This entry covers 12 crystals of four elements. Their Debye temperature, density, Young's modulus and elastic constant C33 were calculated with SevenNet-0, using SevenNet.

| crystal | elastic Debye temperature (K) | density (g/cm³) | Young's modulus (GPa) | C33 (GPa) |
|---|---|---|---|---|
| Sr2RuPbO6 (P4/mmm) | 368.5 | 6.60 | 127 | 192 |
| Al2GeSnO6 (R3) | 526.5 | 5.40 | 170 | 256 |
| GaB4AsP4 (R3m) | 501.1 | 3.80 | 130 | 219 |
| LaLu2AlO6 (R3) | 395.5 | 7.66 | 160 | 210 |
| TiNb3CN3 (R3m) | 524.1 | 7.27 | 237 | 340 |
| Al2Tl2SO3 (R-3m) | 250.3 | 5.63 | 63 | 95 |
| Al2CuIrRu2 (P4/mmm) | 304.7 | 10.37 | 135 | 229 |
| CsTlPb2F6 (R3) | 145.3 | 6.37 | 26 | 31 |
| LiMgAlF6 (P-31c) | 603.2 | 3.10 | 122 | 130 |
| Cs2Ga2SO3 (R-3m) | 261.2 | 4.45 | 58 | 82 |
| Al2CuPSe2 (I-4m2) | 297.9 | 3.91 | 65 | 104 |
| BaCaHf2O6 (P4/mmm) | 476.4 | 7.31 | 226 | 320 |

The Young's modulus ranges from 26 GPa for CsTlPb2F6 to 237 GPa for TiNb3CN3. A higher Young's modulus usually goes with a higher elastic constant C33 here. This is a tendency, not a strict rule. LaLu2AlO6 and GaB4AsP4 do not fit the tendency. The Young's modulus is 160 GPa for LaLu2AlO6 and 130 GPa for GaB4AsP4. The elastic constant C33 is 210 GPa for LaLu2AlO6 and 219 GPa for GaB4AsP4, so the elastic constant C33 of LaLu2AlO6 is lower.